Computed distance to the site's neighbours and change in volume per atom for point defects in crystals that contain selenium

The distance to the site's neighbours and change in volume per atom in this table came from PET-OMat-S+D3(BJ) calculations run in UPET 0.3.1, one for each of the 11 point defects in crystals that contain selenium.

| crystal | crystal structure | defect | mean distance to neighbours (Å) | change in volume (%) |
|---|---|---|---|---|
| BiSbTeSe2 | R3m | 25% Ti | 2.7257 | −2.74 |
| HfSnSe2S2 | P3m1 | V-doped, cell of 24 atoms | 2.4656 | −2.63 |
| SbSeI | Pnma | 25% Te | 2.9701 | −2.54 |
| Ga2In2Se3S | P3m1 | Mn-doped, cell of 32 atoms | 2.4435 | −1.43 |
| GaInTeSe | P-6m2 | Hg-doped, cell of 32 atoms | 2.8251 | −0.70 |
| Ga2In2SeS3 | P3m1 | Hg-doped, +1.5% biaxial strain in the (0001) plane, cell of 32 atoms | 2.6913 | −0.59 |
| MgZnSe2 | P3m1 | 11.1% Ga | 2.4544 | −0.46 |
| Mo4TeSe5S2 | P3m1 | 6.67% Cl | 2.5067 | 0.07 |
| Cd4SeS3 | R3m | P-doped, cell of 32 atoms | 2.4744 | 0.36 |
| Cd2TeSe | Cm | 11.1% Sb | 2.7338 | 1.15 |
| Ga3InTeSe3 | P3m1 | 16.7% Bi | 2.8175 | 2.48 |

We looked for a link between change in volume per atom and distance to the site's neighbours and, for these crystals, did not find a clear one. Of all the crystals, Ga3InTeSe3 with 16.7% Bi had the largest change in volume per atom, 2.48 %, and BiSbTeSe2 with 25% Ti had the smallest change in volume per atom, −2.74 %.